We calculated the mean nearest-neighbour distance and density of 13 crystals that contain iron with LDA in GPAW. The results are collected in the table below. Unlike the other columns, the mean atomic mass is fixed by the formula and needs no calculation.

\begin{tabular}{lrrr}
\hline
crystal & mean atomic mass (u) & mean nearest-neighbour distance (Å) & density (g/cm³) \\
\hline
Fe3OsC4 (R3) & 51 & 1.88 & 9.8 \\
AlFe3H (Pm-3m) & 39 & 1.94 & 7.0 \\
FeSi2 (P4/mmm) & 37 & 2.32 & 5.2 \\
Cr2FeSe4 (C2/m) & 68 & 2.34 & 7.6 \\
TiFe8WMo2 (P3m1) & 73 & 2.39 & 10.6 \\
FeNi3 (Cu3Au type) & 58 & 2.44 & 9.4 \\
AlFe (CsCl type) & 41 & 2.44 & 6.1 \\
BaFe2As2 (I4/mmm) & 80 & 2.48 & 7.2 \\
Fe3Ge (Cu3Au type) & 60 & 2.50 & 9.0 \\
Ti2MnAl2FePd2 (P-4m2) & 59 & 2.56 & 7.6 \\
FePd3 (Cu3Au type) & 94 & 2.68 & 11.5 \\
FePt3 (Cu3Au type) & 160 & 2.70 & 19.1 \\
Ca2FeI6 (Fm-3m) & 100 & 2.77 & 5.4 \\
\hline
\end{tabular}

- In general, the mean nearest-neighbour distance is larger where the mean atomic mass is higher, although there are exceptions.
- TiFe8WMo2 and Ti2MnAl2FePd2 do not follow this tendency. TiFe8WMo2 has the higher mean atomic mass (73 u against 59 u), but its mean nearest-neighbour distance is smaller (2.39 Å against 2.56 Å).
- The series FeNi3 2.44 Å, FePd3 2.68 Å, FePt3 2.70 Å differs in one element only, which moves down a group of the periodic table. Along the series the mean nearest-neighbour distance increases at every step.